For 16 crystals that contain tungsten, the densities of states near the Fermi level were calculated with optB88-vdW in VASP and are given below. Before these calculations, all structures were relaxed with PBEsol. The mean atomic mass follows directly from the composition and is not a calculated quantity.

| crystal | structure | mean atomic mass (u) | DOS within 0.2 eV of the Fermi level (states/eV per atom) |
|---|---|---|---|
| CoNiPtW | Pmmm | 124.14 | 1.308 |
| WMo | CsCl type | 139.90 | 0.522 |
| Hf2W3N5 | R-3m | 97.85 | 0.493 |
| W2Si | I4/mcm | 131.92 | 0.582 |
| WS3 | Imma | 70.00 | 0.549 |
| ReW | CsCl type | 185.03 | 0.892 |
| NbWO4 | Cmmm | 56.79 | 0.477 |
| NiW3 | Cu3Au type | 152.55 | 0.800 |
| TaCu6W | P-6m2 | 93.26 | 0.767 |
| Ta3W2C5 | C2/m | 97.06 | 0.390 |
| WMo2 | Fmmm | 125.25 | 0.586 |
| NbW | CsCl type | 138.37 | 0.560 |
| ZrTiW3C5 | R3m | 75.07 | 0.441 |
| WP2 | Cmc2_1 | 81.93 | 0.177 |
| NbWSi2 | Immm | 83.23 | 0.557 |
| WMoO5 | Amm2 | 51.40 | 0.297 |

Where the density of states near the Fermi level is higher, the mean atomic mass is usually higher too. TaCu6W has a higher density of states near the Fermi level than WMo, 0.767 states/eV per atom against 0.522 states/eV per atom, but a lower mean atomic mass, 93.26 u against 139.90 u. This runs against the trend. The density of states near the Fermi level ranges from 0.177 states/eV per atom for WP2 to 1.308 states/eV per atom for CoNiPtW. A similar density of states near the Fermi level does not imply a similar mean atomic mass: NbW has 0.560 states/eV per atom and 138.37 u, NbWSi2 has 0.557 states/eV per atom and 83.23 u.